We calculate the surface energy and mean nearest-neighbour distance of 10 films that contain silicon with PET-OMat-S, using UPET 0.3.1, and collect the results in the table below.

| crystal | crystal structure | film | surface energy (J/m²) | mean nearest-neighbour distance (Å) |
|---|---|---|---|---|
| TaSi2(0001) | P6_222 | 10.9 Å | 1.958 | 2.568 |
| Ni2RuSi6(001) | Immm | 5.8 Å | 1.489 | 2.337 |
| SnSiO4(010) | Cmmm | 12.9 Å | 1.055 | 1.863 |
| Si2C(100) | Imm2 | 8.0 Å | 1.618 | 1.941 |
| FePtSi4(11-20) | R-3m | 7.6 Å | 1.373 | 2.309 |
| HfTaSi2(11-20) | R-3m | 3.7 Å | 1.715 | 2.502 |
| Co2SiGe(100) | P2_1 | 13.4 Å | 1.396 | 2.332 |
| FeSi(001) | P2_13 | 6.6 Å | 2.204 | 2.308 |
| TiNiSi2(001) | Pmmn | 4.8 Å | 0.983 | 2.371 |
| PdSi(010) | Pnma | 3.4 Å | 1.162 | 2.362 |

FeSi(001) has the highest surface energy in the table (2.204 J/m²), and TiNiSi2(001) has the lowest surface energy (0.983 J/m²). We find no clear connection between the surface energy and the mean nearest-neighbour distance here.